This table gives the c-axis Drude plasma energy, c-axis product of resistivity and mean free path and formation energy of 10 crystals of space group P4mm that contain rhodium. The values are results of calculations with PBEsol in VASP. Unlike the other columns, the mean atomic mass requires no calculation. The formula determines it. Calculations of this kind do not show whether all of these crystals can be made. Some of them exist only on paper.

```
crystal    c-axis Drude plasma energy (eV)  c-axis product of resistivity and mean free path (×10⁻¹⁶ Ω m²)  formation energy (eV/atom)  mean atomic mass (u)
Al3PtRhRu                            3.768                                                           32.27                     -0.9530                    80
TiAlRhIr                             2.132                                                           36.14                     -0.9096                    92
Al3CoNiRh                            4.112                                                           14.09                     -0.7820                    50
Al3CuPtRh                            4.255                                                           16.71                     -0.7555                    74
TiAlNiRh                             5.327                                                            6.77                     -0.7257                    59
Al3AgPtRh                            4.038                                                           22.51                     -0.7021                    81
TaAl3Rh2                             2.956                                                           19.05                     -0.6679                    78
TaAlRhRu                             5.174                                                            9.22                     -0.6601                   103
TiAlCuRh                             4.380                                                           12.45                     -0.5630                    60
Ti2CuRh                              3.495                                                           12.63                     -0.3616                    66
```

Of all entries, TiAlNiRh has the highest c-axis Drude plasma energy (5.327 eV). At the other end stands TiAlRhIr, with 2.132 eV. An inverse trend is visible. Crystals with a larger c-axis product of resistivity and mean free path mostly show a lower c-axis Drude plasma energy. Not every pair follows this. Al3PtRhRu has a c-axis product of resistivity and mean free path of 32.27 ×10⁻¹⁶ Ω m², and TaAl3Rh2 one of 19.05 ×10⁻¹⁶ Ω m². The c-axis Drude plasma energy of Al3PtRhRu is higher, however, at 3.768 eV compared with 2.956 eV.